# Gallium-doped crystals that contain tellurium: distance to the site's neighbours and substitution energy

The table gives distance to the site's neighbours and substitution energy of 11 gallium-doped crystals that contain tellurium. These are calculated values, obtained with PBEsol in the unnamed plane-wave code.

```
crystal       crystal structure                                                                defect  mean distance to neighbours (Å)  substitution energy (eV)
ZnCdHgTe3                  P3m1  Ga-doped, −2.4% biaxial strain in the (0001) plane, cell of 24 atoms                           2.6776                       0.2
Zn7TeSe2S4                  R3m                                            Ga-doped, cell of 42 atoms                           2.5318                       1.4
Mg2Zn4Te3S3                  Cm                                            Ga-doped, cell of 36 atoms                           2.5244                       1.1
Cd3Hg3Te4Se2               P3m1                                            Ga-doped, cell of 36 atoms                           2.6321                       0.8
ZnAg2GeTe4                  I-4                                            Ga-doped, cell of 32 atoms                           2.6259                      −0.5
MgPbTeSe                    R3m                                            Ga-doped, cell of 28 atoms                           3.0345                       0.7
Al2TeC                      R3m                                            Ga-doped, cell of 64 atoms                           1.9560                       0.4
MgZnTe2                     R3m                                            Ga-doped, cell of 32 atoms                           2.7670                       1.0
MgZn5Te3S3                   Pm                                            Ga-doped, cell of 24 atoms                           2.5846                       1.2
AlAgTe2                   I-42d                                            Ga-doped, cell of 32 atoms                           2.6368                       0.3
ZnCdHg2Te4                  I-4                                            Ga-doped, cell of 32 atoms                           2.7142                       0.7
```

Knowing the substitution energy of a crystal in this table does not help predict its distance to the site's neighbours. The substitution energy of Ga-doped Zn7TeSe2S4 is the highest in the set (1.4 eV). The substitution energy of Ga-doped ZnAg2GeTe4 is the lowest (−0.5 eV).

Note on defects: neutral charge, with atoms exchanged with the pure elements.